### Calculated effective hole mass and Young's modulus for crystals that contain nitrogen

This brief covers 12 crystals that contain nitrogen. Their effective hole mass and Young's modulus were calculated with PBE, run in the unnamed code.

```
crystal	hole mass (mₑ)	Young's modulus (GPa)
Y2ScAlN4 (I4/mmm)	0.4	306
AlN (wurtzite)	0.7	299
AlBPN (P3m1)	0.4	280
Y2Sc3In3N8 (Cmm2)	0.5	260
Y2Sc3GaN6 (C2/m)	0.4	246
HfSi4PbN8 (P1)	1.2	221
Ga6PN5 (P31m)	0.4	220
Hf2GeN4 (I-42d)	0.7	179
Y2Al2GaInN6 (P1)	1.6	155
Y2Al3In3N8 (Cmm2)	1.5	123
YGaIn2N4 (Cm)	1.2	120
La4N2O3 (Pnnm)	1.8	73
```

Y2ScAlN4 has the highest Young's modulus (306 GPa), while La4N2O3 has the lowest Young's modulus (73 GPa). On the whole, the Young's modulus falls as the effective hole mass rises. Compare AlN with Ga6PN5: the effective hole mass is 0.7 mₑ against 0.4 mₑ, so larger for AlN, while the Young's modulus of AlN is higher, 299 GPa against 220 GPa. Similarly, HfSi4PbN8 has a larger effective hole mass than Hf2GeN4, at 1.2 mₑ compared with 0.7 mₑ, while its Young's modulus is higher, at 221 GPa compared with 179 GPa.